### Crystals that contain germanium: band gap and effective electron mass

I calculated the band gap and effective electron mass of 9 crystals that contain germanium with LDA in SIESTA, and the table below lists the results. Before these runs, the structures were relaxed with r2SCAN+rVV10. I took the mean atomic mass from the formula, not from the calculations.

```
crystal,mean atomic mass (u),band gap (eV),electron mass (mₑ)
GeBiSbTe4 (C2/m),130.5,0.43,0.093
GeBi3SbTe7 (P3m1),142.9,0.48,0.120
Y2Ge2Te5 (P-3m1),106.8,0.93,0.179
Ge4TeSe2S (Cm),76.0,0.86,0.237
GeH4 (P2_12_12_1),15.3,5.58,0.450
Mg2ZnGe3O6 (Pm),35.7,1.20,0.563
Sr2GeSnF8 (P4mm),43.2,3.65,0.733
Ca2GeSnF8 (P4mm),35.3,3.69,0.735
Ge3SnO6 (R3),43.3,2.77,1.181
```

Crystals with a larger band gap mostly have a larger effective electron mass as well, though not in every case. Compare GeH4 and Ge3SnO6. The band gap of GeH4 is larger (5.58 eV against 2.77 eV), and still its effective electron mass is smaller (0.450 mₑ against 1.181 mₑ).